**Calculated minimum direct gap and energy above the bulk for sheets that contain indium**

For 13 sheets that contain indium I have put together the minimum direct gap and energy above the bulk below. None of these numbers are measured. They come from PBE+D3(BJ) calculations run in Quantum ESPRESSO.

```
crystal,form,minimum direct gap (eV),energy above the bulk (J/m²)
InSe,4 layers,1.3,0.54
MgIn2Se4,2 layers,0.6,0.31
In2BrClO2,single layer,2.5,0.22
GaInTeSe,2 layers,0.3,0.34
InSbTe2S,single layer,0.9,0.40
GaIn5Te2Se4,single layer,1.1,0.32
In3Se2S,2 layers,1.2,0.32
GaInSe2,4 layers,0.8,0.32
InCuP2Se6,2 layers,0.8,0.29
In2S3,3 layers,0.9,0.32
InSbSe3,single layer,1.3,0.40
InBi2Sb3Te9,single layer,0.8,0.48
GaInO2,single layer,1.5,0.44
```

InSe has the highest energy above the bulk in the table, at 0.54 J/m². The lowest energy above the bulk belongs to In2BrClO2, at 0.22 J/m². Knowing the energy above the bulk of a crystal here tells you little about its minimum direct gap. Among the 3 crystals that contain antimony, the energy above the bulk averages 0.43 J/m², while the other crystals average 0.34 J/m².